The table below lists volume per atom, band gap and density for 19 crystals of space group Immm that contain oxygen, calculated with PBEsol in VASP. Unlike the other columns, the mean atomic mass was not calculated but derived from the formula.

| crystal | volume per atom (Å³) | band gap (eV) | density (g/cm³) | mean atomic mass (u) |
|---|---|---|---|---|
| Li2NiO2 | 9.184 | 0.51 | 3.8 | 21 |
| Ti2SiGeO8 | 9.513 | 1.14 | 4.7 | 27 |
| ZrTi2O6 | 9.711 | 1.43 | 5.4 | 31 |
| ZrTiSi2O8 | 9.714 | 1.29 | 4.6 | 27 |
| TaNb3Al4O16 | 10.314 | 1.49 | 5.5 | 34 |
| Zr2NbO6 | 10.594 | 0.00 | 6.5 | 41 |
| NbVIr2O8 | 10.704 | 0.00 | 8.5 | 55 |
| Ti3NbO8 | 10.705 | 0.00 | 4.7 | 30 |
| HfW2GeO8 | 10.944 | 0.00 | 9.4 | 62 |
| TaNbRu2O8 | 11.060 | 0.00 | 7.6 | 50 |
| TiNb3O8 | 11.350 | 0.00 | 5.5 | 38 |
| Ta3NbO8 | 11.679 | 0.00 | 9.0 | 64 |
| Zn2SnO3 | 11.877 | 0.00 | 6.9 | 50 |
| Sr2Cu3O5 | 12.247 | 0.00 | 6.0 | 45 |
| Lu2TaNbO8 | 12.721 | 2.36 | 8.2 | 63 |
| Y2TaNbO8 | 13.108 | 2.35 | 6.1 | 48 |
| BaY2MnO5 | 13.629 | 0.00 | 6.1 | 50 |
| K2ZnO2 | 17.423 | 0.52 | 3.3 | 35 |
| SnPbBr2O | 25.160 | 1.28 | 6.6 | 100 |

The data show that a higher mean atomic mass is usually found alongside a larger volume per atom. Against the tendency, K2ZnO2 shows a larger volume per atom than HfW2GeO8 (17.423 Å³ against 10.944 Å³) together with a lower mean atomic mass (35 u against 62 u). The volume per atom ranges from 9.184 Å³ for Li2NiO2 to 25.160 Å³ for SnPbBr2O.